Films with (11-20) faces, calculated work function, surface energy and density of states near the Fermi level

VASP calculations with PBEsol give the work function, surface energy and density of states near the Fermi level listed here for 8 films with (11-20) faces.

| crystal | crystal structure | film | work function (eV) | surface energy (J/m²) | DOS within 0.2 eV of the Fermi level (states/eV per atom) |
|---|---|---|---|---|---|
| AuPt(11-20) | R-3m | 7.0 Å | 5.1 | 1.8 | 0.91 |
| Ni2SbAs(11-20) | P-6m2 | 7.5 Å | 4.8 | 1.1 | 0.59 |
| W2CO(11-20) | P3m1 | 8.8 Å | 4.6 | 0.6 | 0.35 |
| WN(11-20) | WC type | 9.9 Å | 4.5 | 2.1 | 0.45 |
| HfB2(11-20) | P6/mmm | 6.3 Å | 4.3 | 4.0 | 0.35 |
| TiWN2(11-20) | P-6m2 | 5.7 Å | 4.3 | 3.2 | 0.76 |
| Li2Pt(11-20) | P6/mmm | 6.3 Å | 3.8 | 1.1 | 0.29 |
| Hf2CN(11-20) | R-3m | 8.0 Å | 3.3 | 3.5 | 0.27 |

Where the density of states near the Fermi level is higher, the work function is usually larger too. TiWN2(11-20) does not fit this trend. Its density of states near the Fermi level is higher than that of W2CO(11-20) (0.76 states/eV per atom against 0.35 states/eV per atom), yet its work function is smaller (4.3 eV against 4.6 eV).